Crystals of space group I-4m2 that contain sulfur: formation energy, density and mean nearest-neighbour distance

For 11 crystals of space group I-4m2 that contain sulfur, the table reports the formation energy, density and mean nearest-neighbour distance, computed at the LDA level in VASP. Mean atomic masses are derived from the formulas and do not depend on the calculations.

```
crystal     mean atomic mass (u)  formation energy (eV/atom)  density (g/cm³)  mean nearest-neighbour distance (Å)
GeBiSbS4                    75.9                       -0.30             5.51                               2.6629
GeSb2S4                     63.5                       -0.28             4.79                               2.6623
Sc2GeTe2S2                  68.8                       -1.04             4.96                               2.6548
ZnSn6S7                     71.6                       -0.28             4.57                               2.5890
Sc2GeS4                     41.5                       -1.51             3.55                               2.5187
MgCd4SeS4                   68.1                       -0.81             4.67                               2.4908
ZnHg6S7                    106.7                       -0.33             7.42                               2.4817
CaMoS2Cl                    47.1                       -1.22             3.44                               2.4346
Mg6ZnS7                     31.1                       -1.42             2.41                               2.4001
Zn4CdS5                     53.4                       -0.84             4.51                               2.3201
MgZn4S5                     44.6                       -1.01             3.84                               2.3133
```

Within the table, the density is highest for ZnHg6S7, at 7.42 g/cm³, and lowest for Mg6ZnS7, at 2.41 g/cm³. In general, a higher density is accompanied by a higher mean atomic mass, with some exceptions.

The tendency does not hold for GeSb2S4 and ZnSn6S7. Although the density of GeSb2S4 is higher (4.79 g/cm³ compared with 4.57 g/cm³), its mean atomic mass, 63.5 u, is lower than that of ZnSn6S7, 71.6 u. The volume per atom of ZnSn6S7 is 26.02 Å³, compared with 22.03 Å³ for GeSb2S4. This difference outweighs the heavier atoms of ZnSn6S7, which is why ZnSn6S7 is the less dense crystal.